What follows is a set of 13 crystals that contain silicon, with the band gap and estimated Vickers hardness of each worked out by calculation with LDA in GPAW 26.7.0.

```json
[
  {"crystal": "SiC (zinc blende)", "band gap (eV)": 1.300, "estimated Vickers hardness (GPa)": 29.03},
  {"crystal": "SiC (wurtzite)", "band gap (eV)": 2.134, "estimated Vickers hardness (GPa)": 28.63},
  {"crystal": "Si3SnC4 (P-43m)", "band gap (eV)": 1.740, "estimated Vickers hardness (GPa)": 23.12},
  {"crystal": "SiSn3C4 (P-43m)", "band gap (eV)": 1.711, "estimated Vickers hardness (GPa)": 16.21},
  {"crystal": "Si7Ge (P-43m)", "band gap (eV)": 0.260, "estimated Vickers hardness (GPa)": 9.34},
  {"crystal": "Si3Ge (R-3m)", "band gap (eV)": 0.301, "estimated Vickers hardness (GPa)": 9.10},
  {"crystal": "SiGe (zinc blende)", "band gap (eV)": 0.445, "estimated Vickers hardness (GPa)": 8.85},
  {"crystal": "SiGe2 (Pmn2_1)", "band gap (eV)": 0.375, "estimated Vickers hardness (GPa)": 8.52},
  {"crystal": "SiGe3 (P-4m2)", "band gap (eV)": 0.227, "estimated Vickers hardness (GPa)": 8.28},
  {"crystal": "Si3Sn (R-3m)", "band gap (eV)": 0.000, "estimated Vickers hardness (GPa)": 7.08},
  {"crystal": "Si5Sn (P3m1)", "band gap (eV)": 0.000, "estimated Vickers hardness (GPa)": 6.89},
  {"crystal": "Si3C (R-3m)", "band gap (eV)": 0.000, "estimated Vickers hardness (GPa)": 5.37},
  {"crystal": "SiGeSn2 (Pmm2)", "band gap (eV)": 0.000, "estimated Vickers hardness (GPa)": 5.14}
]
```

Where the band gap is larger, the estimated Vickers hardness is usually higher as well. The trend is not without exceptions. The band gap of Si3SnC4 is larger than that of SiC (zinc blende), 1.740 eV compared with 1.300 eV, but the estimated Vickers hardness of Si3SnC4 is lower: 23.12 GPa against 29.03 GPa.